For 11 crystals of two elements, the band gaps given here come from G0W0@PBEsol calculations run in VASP 6.6.1. All crystal structures are those relaxed with PBEsol before the present runs. The formula alone fixes the mean atomic mass, so this column is not a computed result.

| crystal | structure | band gap (eV) | mean atomic mass (u) |
|---|---|---|---|
| Si5Sn3 | P-43m | 0.8 | 62 |
| BaTe3 | P-42_1m | 1.1 | 130 |
| MgTe | rock salt | 1.2 | 76 |
| Y2Se3 | P-3m1 | 2.0 | 83 |
| SiC | zinc blende | 2.2 | 20 |
| La2O3 | P6/mmm | 2.7 | 65 |
| TiO2 | P6_222 | 5.7 | 27 |
| KBr | rock salt | 7.1 | 60 |
| KCl | rock salt | 8.1 | 37 |
| KF | rock salt | 9.9 | 29 |
| BeO | wurtzite | 10.4 | 13 |

As a rule, though not strictly, the band gap falls as the mean atomic mass rises in this table. The tendency does not hold for Y2Se3 and Si5Sn3. With a higher mean atomic mass (83 u against 62 u), Y2Se3 still has a larger band gap (2.0 eV against 0.8 eV). Another counterexample comes from KBr, whose mean atomic mass (60 u) is higher than that of SiC (20 u). Its band gap, however, is larger, at 7.1 eV versus 2.2 eV for SiC.